**Computed minimum direct gaps of crystals that contain chlorine**

Calculations with PBE0@PBE in GPAW yield the minimum direct gaps for 8 crystals that contain chlorine. These values make up the table. A separate relaxation with PBEsol supplied the crystal structures. The mean atomic mass is not a result of the calculations. It follows directly from the formula.

```
crystal  structure  minimum direct gap (eV)  mean atomic mass (u)
ZnCl2       Pna2_1                      6.4                    45
NaClF2        R-3m                      6.1                    24
RbClF2        R-3m                      6.3                    40
CsCl     CsCl type                      7.4                    84
KClF2         R-3m                      6.3                    28
Li4PCl        R-3m                      2.1                    16
Li4NCl        R-3m                      3.8                    13
CsSrCl3         Cm                      7.4                    65
```

The minimum direct gap broadly follows the mean atomic mass. Li4PCl and Li4NCl form an exception. The mean atomic mass of Li4PCl (16 u) is higher than that of Li4NCl (13 u). Even so, the minimum direct gap of Li4PCl (2.1 eV) is smaller than that of Li4NCl (3.8 eV).